Results for crystals of space group P-3m1 that contain carbon: elastic constant C44, elastic constant C33 and density

The following table summarises elastic constant C44, elastic constant C33 and density for 16 crystals of space group P-3m1 that contain carbon. The values were computed in UPET 0.3.1 at the PET-OMAD-S level.

\begin{tabular}{lrrr}
\hline
crystal & C44 (GPa) & C33 (GPa) & density (g/cm³) \\
\hline
Cs2PdC2 & 3.03 & 217.4 & 4.7 \\
Na2PdC2 & 9.78 & 365.4 & 3.3 \\
Rb2PdC2 & 4.85 & 240.5 & 3.9 \\
Ta2Nb4C3 & 52.26 & 354.1 & 10.3 \\
Ti3CN2 & 198.99 & 457.2 & 5.4 \\
SrAl2C2 & 96.90 & 236.4 & 3.9 \\
Rb2PtC2 & 5.13 & 316.9 & 5.1 \\
Ti2TaC2N & 199.38 & 461.7 & 8.7 \\
Nb4AlRuC2 & 69.82 & 354.8 & 7.8 \\
HfNbAlC & 109.24 & 251.8 & 8.4 \\
Zr2Nb4C3 & 31.66 & 286.2 & 7.4 \\
Hf2TaC3 & 207.50 & 439.2 & 13.5 \\
V2C & 53.63 & 421.6 & 6.0 \\
VMoC2 & 233.77 & 715.6 & 7.4 \\
K2PdC2 & 5.32 & 267.0 & 3.0 \\
ZrMo3C2N2 & 184.64 & 601.2 & 8.4 \\
\hline
\end{tabular}

On the whole, the elastic constant C33 is higher where the elastic constant C44 is higher, although the tendency is not strict. An exception is seen for HfNbAlC and Na2PdC2: HfNbAlC has the higher elastic constant C44 of the two (109.24 GPa against 9.78 GPa), yet its elastic constant C33 is lower (251.8 GPa against 365.4 GPa). The 3 crystals that contain nitrogen have a mean elastic constant C33 of 506.7 GPa, the others one of 343.6 GPa. Of the crystals listed, VMoC2 has the highest elastic constant C33, at 715.6 GPa, and Cs2PdC2 the lowest, at 217.4 GPa. A steady decrease of the elastic constant C33 is seen when one element is replaced by the next in its group: Na2PdC2 365.4 GPa, K2PdC2 267.0 GPa, Rb2PdC2 240.5 GPa, Cs2PdC2 217.4 GPa.